The following table contains calculated Poisson's ratio and lattice parameter a for 14 crystals with the half-Heusler structure. The calculations were done with MACE-MPA-0 in MACE.

```
crystal  Poisson's ratio  a (Å)
LiAlGe              0.26   5.99
YAuSn               0.31   6.75
ScAuSn              0.32   6.53
CePdSn              0.32   6.77
YPtBi               0.32   6.74
DyPtBi              0.33   6.72
PtRhSi              0.33   5.66
LiAgTe              0.34   6.63
HfRuSi              0.36   6.03
IrMoSi              0.37   5.86
ZnAlCo              0.40   5.65
AlCoNi              0.43   5.50
ZnGaAu              0.45   6.14
CoNiSi              0.47   5.39
```

The Poisson's ratio ranges from 0.26 for LiAlGe to 0.47 for CoNiSi. As a rule, though with some exceptions, I find a smaller lattice parameter a for crystals whose Poisson's ratio is higher. This does not hold for DyPtBi and LiAlGe. Although the Poisson's ratio of DyPtBi is higher (0.33 compared with 0.26), its lattice parameter a of 6.72 Å is larger than the 5.99 Å of LiAlGe. Separating the 3 crystals that contain cobalt from the rest gives mean Poisson's ratios of 0.43 and 0.34, respectively.